**Crystals of space group Fm-3m: entropy at 298 K and bulk modulus**

This table covers 11 crystals of space group Fm-3m. It shows the entropy at 298 K and bulk modulus of each. The values were computed with PET-OMAD-S, using UPET.

| crystal | entropy at 298 K (J/(K·mol of atoms)) | bulk modulus (GPa) |
|---|---|---|
| BaSr3 | 56 | 10.4 |
| LaYSn6 | 49 | 57.7 |
| Cs2InAgCl6 | 47 | 31.8 |
| Sr6BiSbN2 | 40 | 51.3 |
| Pd6SnPb | 40 | 153.8 |
| TaNbIr6 | 34 | 313.7 |
| Li3Bi | 31 | 27.7 |
| Sc6In2CN | 26 | 103.5 |
| Sc6InSnC2 | 26 | 101.7 |
| Sr2RuH6 | 15 | 48.4 |
| Sr2FeH6 | 14 | 49.3 |

There is no clear trend of the bulk modulus with the entropy at 298 K in this table. The entropy at 298 K ranges from 14 J/(K·mol of atoms) to 56 J/(K·mol of atoms). The low end is Sr2FeH6. The high end is BaSr3.